Listed in the table are the volume per atom and density of 13 crystals of space group I4_1/a, computed with PET-MAD-S 1.6 using the UPET code. The mean atomic mass was not obtained from the calculations but simply worked out from each formula.

```
crystal	volume per atom (Å³)	density (g/cm³)	mean atomic mass (u)
Li4HN	9.6	1.233	7.13
NaAlH4	11.4	1.314	9.00
CaSeO4	12.4	4.098	30.51
HfV2H4	7.9	8.499	40.63
SrMoO4	14.6	4.693	41.26
CaWO4	13.0	6.118	47.99
HfTiO4	10.6	7.582	48.39
BaMoO4	16.8	4.910	49.55
BiVO4	12.7	7.068	53.99
ZrHfO4	11.2	8.241	55.62
SrWO4	14.6	6.345	55.91
BaWO4	16.8	6.340	64.19
TaBiSe4	27.4	7.140	117.64
```

TaBiSe4 stands out with the largest volume per atom in the table (27.4 Å³), while the smallest volume per atom belongs to HfV2H4 (7.9 Å³). If you sort the table by volume per atom, you will find that a larger volume per atom generally means a higher mean atomic mass.

Not every pair follows this pattern. Compare SrMoO4 and ZrHfO4: SrMoO4 has the larger volume per atom, 14.6 Å³ to 11.2 Å³, and still its mean atomic mass, 41.26 u, is lower than the 55.62 u of ZrHfO4. A similar volume per atom does not guarantee a similar mean atomic mass. NaAlH4 has 11.4 Å³ and ZrHfO4 has 11.2 Å³, yet their mean atomic mass values are 9.00 u and 55.62 u.